Below are the Fermi velocity and density of 18 elemental crystals, obtained from PBEsol calculations in the unnamed plane-wave code.

| crystal | structure | mean Fermi velocity (×10⁵ m/s) | density (g/cm³) |
|---|---|---|---|
| Ir | hcp | 5.4 | 22.611 |
| Nb | bcc | 5.7 | 8.824 |
| Nb | fcc | 5.0 | 8.505 |
| Pt | R-3m | 3.5 | 21.457 |
| Al | hcp | 15.1 | 2.746 |
| Sn | bcc | 14.9 | 7.575 |
| Fe | bcc | 4.2 | 8.578 |
| Sn | hcp | 12.8 | 7.536 |
| Pt | hcp | 3.8 | 21.397 |
| Sn | I4_1/amd | 12.8 | 7.326 |
| Ir | P4_2/mnm | 3.6 | 22.366 |
| Al | fcc | 14.9 | 2.770 |
| Ag | fcc | 14.1 | 10.765 |
| In | I4/mmm | 16.1 | 7.466 |
| Nb | Fddd | 5.8 | 8.651 |
| Pd | fcc | 3.0 | 12.136 |
| Ir | fcc | 8.0 | 22.723 |
| Co | fcc | 3.8 | 9.398 |

The density ranges from 2.746 g/cm³ for Al (hcp) to 22.723 g/cm³ for Ir (fcc). The density broadly decreases as the Fermi velocity increases across the table. Compared with Co, Ir (fcc) has a higher Fermi velocity (8.0 ×10⁵ m/s against 3.8 ×10⁵ m/s) but a higher density (22.723 g/cm³ against 9.398 g/cm³), contrary to the trend. Comparing Ag with Nb (fcc) gives a further deviation, since Ag combines the higher Fermi velocity (14.1 ×10⁵ m/s, against 5.0 ×10⁵ m/s for Nb (fcc)) with the higher density (10.765 g/cm³, against 8.505 g/cm³). Of the crystals listed, 3 contain iridium. Their density averages 22.567 g/cm³, that of the others 9.675 g/cm³.